The data set covers 12 films with (100) faces. For each crystal it gives work function and density of states near the Fermi level, calculated with vdW-DF2 using SIESTA 5.4.2. The structures used here come from an earlier relaxation with PBE.

| crystal | crystal structure | film | work function (eV) | DOS within 0.2 eV of the Fermi level (states/eV per atom) |
|---|---|---|---|---|
| WSiGe(100) | Cmmm | 7.0 Å | 4.375 | 0.6 |
| Mn3Al5Fe2Ge5(100) | – | 10 Å, Fe at the surface | 4.439 | 0.5 |
| TiNiSi2(100) | Pmn2_1 | 5.7 Å | 4.397 | 0.7 |
| Sr2LaTaAs4(100) | C2/m | 7.1 Å | 1.329 | 0.5 |
| Ni3Sb(100) | Pmmn | 8.6 Å | 4.542 | 1.0 |
| Na2Mn3Al5Ge5(100) | – | 10 Å, Na at the surface | 2.118 | 0.5 |
| MnAlGe(100) | P4/nmm | 5.8 Å | 4.465 | 0.8 |
| LaIrSi3(100) | I4mm | 4.3 Å | 4.033 | 0.6 |
| In4CuAg(100) | I422 | 6.9 Å | 4.021 | 0.4 |
| BaSrCuO3(100) | Pmmn | 7.4 Å | 1.387 | 0.2 |
| TaReSi4(100) | C2/m | 7.9 Å | 4.983 | 0.6 |
| TaAl2Ni(100) | I-4m2 | 5.7 Å | 4.083 | 0.7 |

The densities of states near the Fermi level mostly follow the work functions. A crystal with a larger work function usually has a higher density of states near the Fermi level. Compare Mn3Al5Fe2Ge5(100) with LaIrSi3(100). The work function of Mn3Al5Fe2Ge5(100), 4.439 eV, is larger than the 4.033 eV of LaIrSi3(100). The density of states near the Fermi level of Mn3Al5Fe2Ge5(100), 0.5 states/eV per atom, is lower than the 0.6 states/eV per atom of LaIrSi3(100). This goes against the tendency. For the 4 crystals that contain silicon, the work function averages 4.447 eV. For all others it averages 3.298 eV. The work function ranges from 1.329 eV for Sr2LaTaAs4(100) to 4.983 eV for TaReSi4(100).